Using PBEsol in the unnamed code, we calculated the shear modulus, elastic constant C44 and effective hole mass of 9 crystals that contain lead, which the table below summarizes.

```
crystal,structure,shear modulus (GPa),C44 (GPa),hole mass (mₑ)
BaTi2PbO6,Fm-3m,108,114.29,0.86
ZrTiPb2O6,P4mm,45,29.55,0.51
ZrTiPb2O6,P4/mmm,89,78.35,0.43
Ti2GePbO6,P4/mmm,89,79.13,0.41
Ti3SnPb2O9,P-3m1,96,94.68,0.40
Ti2SnPbO6,P4/mmm,96,95.13,0.39
SiPbC2,P3m1,93,73.25,0.32
CdPb3Te2Se2,R3m,21,27.01,0.27
MgPb3Te2Se2,R3m,25,37.16,0.15
```

A higher shear modulus is, in most cases, accompanied by a higher elastic constant C44. The trend does not hold for SiPbC2 and Ti2GePbO6. Although the shear modulus of SiPbC2 is higher (93 GPa compared with 89 GPa), its elastic constant C44 is lower, at 73.25 GPa against 79.13 GPa. The highest elastic constant C44 in the set belongs to BaTi2PbO6, at 114.29 GPa, while CdPb3Te2Se2 has the lowest elastic constant C44, at 27.01 GPa.